## Results for films with (11-20) faces that contain tin: ionisation energy, minimum direct gap and electron affinity

Below are 20 films with (11-20) faces that contain tin with their ionisation energy, minimum direct gap and electron affinity, each calculated with r2SCAN using VASP. We took the structures as relaxed with PBEsol and did not relax them again.

| crystal | crystal structure | film | ionisation energy (eV) | minimum direct gap (eV) | electron affinity (eV) |
|---|---|---|---|---|---|
| ZnSnN2(11-20) | P3m1 | 3.4 Å | 5.598 | 1.250 | 4.542 |
| Ge4SnTe4S(11-20) | R3m | 8.4 Å | 4.776 | 0.867 | 3.978 |
| GeSnTeS(11-20) | R3m | 8.3 Å | 4.795 | 0.913 | 3.967 |
| Hg5Ge3Sn2S5(11-20) | – | 9 Å, Sn at the surface | 4.694 | 1.151 | 3.936 |
| SnPbSeS(11-20) | R3m | 6.3 Å | 4.292 | 0.727 | 3.895 |
| SnPbTe2(11-20) | R-3m | 9.0 Å | 4.675 | 0.871 | 3.848 |
| Sn2TeS(11-20) | R-3m | 8.5 Å | 4.612 | 0.881 | 3.814 |
| GeSn4Te5(11-20) | R-3m | 4.4 Å | 4.513 | 0.744 | 3.772 |
| SiGeSn2(11-20) | R3m | 8.5 Å, H-capped | 4.651 | 1.172 | 3.665 |
| SnPbSe2(11-20) | R-3m | 8.5 Å | 4.655 | 1.046 | 3.644 |
| Sn2SeS(11-20) | R-3m | 4.1 Å | 5.063 | 1.684 | 3.560 |
| Ge2Sn(11-20) | P-3m1 | 6.3 Å, H-capped | 4.782 | 1.682 | 3.466 |
| Si3Sn(11-20) | R3m | 8.1 Å, H-capped | 4.811 | 1.377 | 3.434 |
| Sn2PbSe3(11-20) | P-3m1 | 4.2 Å | 4.877 | 1.636 | 3.397 |
| SiGe4Sn(11-20) | P3m1 | 8.2 Å, H-capped | 4.651 | 1.429 | 3.394 |
| SiGe2Sn(11-20) | R3m | 8.2 Å, H-capped | 4.682 | 1.382 | 3.350 |
| Si3Ge2Sn(11-20) | P3m1 | 8.1 Å, H-capped | 4.715 | 1.415 | 3.300 |
| Si2GeSn(11-20) | P3m1 | 8.1 Å, H-capped | 4.893 | 2.122 | 3.285 |
| SiSn(11-20) | P3m1 | 4.2 Å, H-capped | 5.129 | 2.222 | 2.907 |
| NaSnN(11-20) | P6_3mc | 6.6 Å | 3.509 | 0.926 | 2.595 |

The ionisation energy and the minimum direct gap tend to move in the same direction here, so crystals with a higher ionisation energy generally have a larger minimum direct gap. Compare GeSnTeS(11-20) and SiGe4Sn(11-20). The ionisation energy is higher for GeSnTeS(11-20) (4.795 eV against 4.651 eV), but the minimum direct gap of GeSnTeS(11-20) is smaller (0.913 eV against 1.429 eV), contrary to the trend.

With almost equal ionisation energy (4.776 eV for Ge4SnTe4S(11-20), 4.782 eV for Ge2Sn(11-20)), these two still differ clearly in minimum direct gap: 0.867 eV against 1.682 eV. The mean minimum direct gap is 0.855 eV for the 5 crystals that contain tellurium and 1.415 eV for all others. Of all the crystals listed, SiSn(11-20) has the largest minimum direct gap (2.222 eV) and SnPbSeS(11-20) the smallest (0.727 eV).